The table below lists the band gaps of 13 crystals that contain aluminium, calculated with LDA+SOC in GPAW 26.7.0. The calculations start from structures that had been relaxed beforehand with PBEsol. The mean atomic mass is taken from the formula of each crystal, not from the calculations. Calculations of this kind do not show whether all of these crystals can be made, and some of them exist only on paper.

```
crystal             mean atomic mass (u)  band gap (eV)
AlF3 (ReO3 type)                      21            7.3
Al2GaP3 (P3m1)                        36            1.4
Al2GaAsP2 (Cm)                        43            1.3
Al3AsP2 (P3m1)                        36            1.1
AlGa3As2P2 (Cm)                       56            1.1
Al2GaAs3 (P3m1)                       58            0.9
AlIn3As2P2 (Cm)                       73            0.4
Al2GaSb3 (P3m1)                       81            0.2
AlBPN (P3m1)                          21            0.0
AlGaPN (P3m1)                         35            0.0
AlGaAsN (P3m1)                        46            0.0
Al3Ga3As2N4 (P3m1)                    41            0.0
YZr3HfAlN2 (P3m1)                     75            0.0
```

The band gap does not follow the mean atomic mass in any clear way here.